Results for films that contain iridium: mean nearest-neighbour distance and surface energy

For 11 films that contain iridium, the mean nearest-neighbour distance and surface energy were calculated with MACE-MPA-0 in MACE. The results are given in the following table.

| crystal | crystal structure | film | mean nearest-neighbour distance (Å) | surface energy (J/m²) |
|---|---|---|---|---|
| TiIrO4(100) | Cmmm | 6.4 Å | 1.923 | 0.9 |
| IrO2(110) | rutile | 12.6 Å | 1.981 | 1.3 |
| PtIrO4(010) | Cmmm | 9.7 Å | 1.990 | 1.1 |
| Ba2IrO4(001) | I4/mmm | 19.8 Å | 2.242 | 0.4 |
| CoIrSi2(001) | P2_1 | 9.2 Å | 2.371 | 1.7 |
| PtIrSi2(010) | P2_1/m | 3.6 Å | 2.383 | 1.3 |
| TiIrSi2(110) | Pmc2_1 | 8.9 Å | 2.417 | 1.1 |
| CoIr(001) | C2/m | 8.6 Å | 2.517 | 2.7 |
| AlIr(110) | CsCl type | 10.5 Å | 2.564 | 1.9 |
| CuIr(110) | P4/mmm | 15.0 Å | 2.612 | 1.9 |
| Pt4Ir(001) | I4/m | 5.9 Å | 2.713 | 2.0 |

A tendency is apparent: where the surface energy is higher, the mean nearest-neighbour distance is usually larger as well. The tendency is not followed by IrO2(110) and Ba2IrO4(001). Here IrO2(110) has the higher surface energy, 1.3 J/m² compared with 0.4 J/m², while its mean nearest-neighbour distance of 1.981 Å is smaller than the value of 2.242 Å for Ba2IrO4(001).